Calculated with SevenNet-0 in SevenNet, the Young's modulus and maximum zone-centre phonon frequency without LO shift of 14 crystals of three elements are collected in the table below.

```
crystal      structure  Young's modulus (GPa)  max. phonon at Γ, no LO shift (cm⁻¹)
Mg5Cd2O7        I4/mmm                 168.10                                574.34
Zr2NbO6           Immm                 214.65                                534.75
ZrNb2O6           Immm                 174.61                                520.83
MgZn5O6             R3                 110.09                                520.16
MnFe2Ni5          Pmmm                 136.23                                271.05
Co2CuRu             Cm                 100.62                                258.40
Hg6SeS5           P3m1                  32.31                                258.35
NiCu2Ag             P2                  89.34                                247.59
Ga2Ni2Sn        P4/mbm                  58.76                                230.65
LuTaSe4          P-4m2                  50.47                                224.99
CsMo2Se6         Fd-3m                  27.47                                201.48
GaInSb2           P3m1                  33.67                                171.18
CuAg5Sn2            Pm                  32.64                                147.16
ErAgSn    half-Heusler                  50.69                                138.08
```

- Where the maximum zone-centre phonon frequency without LO shift is higher, the Young's modulus is usually higher too.
- Compare Hg6SeS5 and ErAgSn. Although the maximum zone-centre phonon frequency without LO shift of Hg6SeS5 is higher (258.35 cm⁻¹ against 138.08 cm⁻¹), its Young's modulus (32.31 GPa) is lower than the 50.69 GPa of ErAgSn.
- Of the entries, 4 contain oxygen, and their mean maximum zone-centre phonon frequency without LO shift is 537.52 cm⁻¹, compared with 214.89 cm⁻¹ for the remaining crystals.